This table gives calculated values of Fermi velocity, mean nearest-neighbour distance and density for 7 crystals that contain silicon. The calculations were done with PBEsol in GPAW.

| crystal | structure | mean Fermi velocity (×10⁵ m/s) | mean nearest-neighbour distance (Å) | density (g/cm³) |
|---|---|---|---|---|
| ZrHfSi2 | Pmmm | 4.440 | 2.72 | 7.8 |
| VSiGe | I4mm | 4.863 | 2.58 | 6.2 |
| VSi2 | I4/mmm | 4.955 | 2.55 | 4.7 |
| MgCo2Si | Heusler | 2.733 | 2.45 | 6.3 |
| NiIrSi | half-Heusler | 3.632 | 2.38 | 11.2 |
| HfMoSiC | R3m | 3.596 | 2.28 | 9.3 |
| Si2SnC | Pmm2 | 8.419 | 2.10 | 4.5 |

As a rule, crystals with a higher density have a lower Fermi velocity, though there are exceptions. Compared with MgCo2Si, NiIrSi has the higher density (11.2 g/cm³ against 6.3 g/cm³), yet its Fermi velocity of 3.632 ×10⁵ m/s is higher than the 2.733 ×10⁵ m/s of MgCo2Si. The Fermi velocity ranges from 2.733 ×10⁵ m/s for MgCo2Si up to 8.419 ×10⁵ m/s for Si2SnC.